Calculations with PET-OMat-S in UPET gave the mean nearest-neighbour distance, shear modulus and bulk modulus of 14 crystals that contain manganese, which are collected in this table.

```
crystal        structure  mean nearest-neighbour distance (Å)  shear modulus (GPa)  bulk modulus (GPa)
Mn3Co3Ni2N2         P4mm                               2.0232                 66.0                 144
MnZnO2            Pmc2_1                               2.0249                 33.6                 114
Y4Ti2MnCuO12         P-1                               2.0256                 64.6                 154
Y2TiMnO6          P2_1/m                               2.0442                 69.6                 156
Mn3ZnGa2Co2N2       Fmmm                               2.0636                 41.5                 117
MnS2               Fd-3m                               2.3458                 27.5                  47
MnZnW               Ama2                               2.4150                 78.0                 188
Mn2Fe2Ni            Fmm2                               2.4289                 53.9                 157
Mn2Fe5Co            C2/m                               2.4447                 83.1                 147
MnCoNi6             Pmm2                               2.4700                 82.3                 155
Mn2Al2GaSi          P4mm                               2.4884                 60.5                 121
LiMnAs            P4/nmm                               2.5128                 35.6                  64
Mn2ZnNi           P4/mmm                               2.5450                 45.9                 136
K5NaMnCl8           Immm                               2.8407                  8.8                  16
```

Crystals with a higher shear modulus mostly had a higher bulk modulus as well. One counterexample was Mn2Fe5Co, whose shear modulus of 83.1 GPa was higher than that of Mn2Fe2Ni, at 53.9 GPa. Its bulk modulus, 147 GPa, was nevertheless lower than the 157 GPa found for Mn2Fe2Ni. The calculated bulk modulus was highest for MnZnW (188 GPa) and lowest for K5NaMnCl8 (16 GPa). Not all of the crystals here are known to be makeable. Calculations of this kind did not decide this, and some exist only on paper.